In this table, 8 films with (11-20) faces appear with their minimum direct gap, electron affinity, mean nearest-neighbour distance and ionisation energy. None of the numbers were measured. All were calculated with PBEsol in VASP 6.6.1.

```
crystal	crystal structure	film	minimum direct gap (eV)	electron affinity (eV)	mean nearest-neighbour distance (Å)	ionisation energy (eV)
GaAlN2(11-20)	R3m	4.7 Å	1.43	4.02	1.836	5.4
ScGaN2(11-20)	P3m1	8.4 Å	1.87	2.56	1.943	4.4
Ga5In3Sb2N10(11-20)	–	8 Å, Sb at the surface	1.34	3.69	1.955	5.0
AlGa2AsP2(11-20)	P3m1	3.9 Å	1.95	3.81	2.312	5.6
ZnCdHgS3(11-20)	P3m1	6.0 Å	1.57	4.26	2.379	5.8
Al2InAs3(11-20)	P3m1	4.1 Å	1.88	3.74	2.439	5.5
ZnHgSe2(11-20)	R3m	8.3 Å	1.07	4.49	2.460	5.6
CdHg2Te3(11-20)	P3m1	4.6 Å	1.49	3.63	2.744	5.1
```

At the top end of the electron affinity range stands ZnHgSe2(11-20) with 4.49 eV. The bottom end is ScGaN2(11-20) with 2.56 eV. A higher ionisation energy usually goes with a larger electron affinity in this table, with some exceptions. One exception is AlGa2AsP2(11-20): its ionisation energy is higher than that of GaAlN2(11-20) (5.6 eV against 5.4 eV), yet its electron affinity is smaller, at 3.81 eV against 4.02 eV. A mean electron affinity of 4.13 eV is found for the 3 crystals that contain mercury, and one of 3.56 eV for all others.